**Table of Debye temperature and longitudinal speed of sound for crystals of space group Amm2**

For 9 crystals of space group Amm2, the table gives the Debye temperature and longitudinal speed of sound as calculated with CHGNet 0.3.0 in the chgnet package.

| crystal | elastic Debye temperature (K) | longitudinal speed of sound (km/s) |
|---|---|---|
| Mn2SeSO8 | 319.7 | 4.27 |
| LiTiWO5 | 325.6 | 4.63 |
| LaLu2FeO6 | 339.8 | 5.17 |
| Mg2CrSO8 | 465.8 | 5.51 |
| TaWO5 | 354.9 | 5.58 |
| Ba2NbFeO6 | 413.5 | 5.59 |
| NaHf2FeO6 | 389.8 | 5.62 |
| NaLiMg2V2O8 | 416.3 | 5.86 |
| RuWO5 | 395.9 | 6.09 |

Where the longitudinal speed of sound is higher, the Debye temperature tends to be higher too. NaHf2FeO6 and Mg2CrSO8 break the tendency. The longitudinal speed of sound is higher for NaHf2FeO6 (5.62 km/s, against 5.51 km/s), while the Debye temperature is lower for NaHf2FeO6 (389.8 K, against 465.8 K).

RuWO5 has the highest longitudinal speed of sound in the table, 6.09 km/s, and Mn2SeSO8 has the lowest longitudinal speed of sound, 4.27 km/s. A similar longitudinal speed of sound does not guarantee a similar Debye temperature: Mg2CrSO8 and TaWO5 give 5.51 km/s and 5.58 km/s, but 465.8 K and 354.9 K.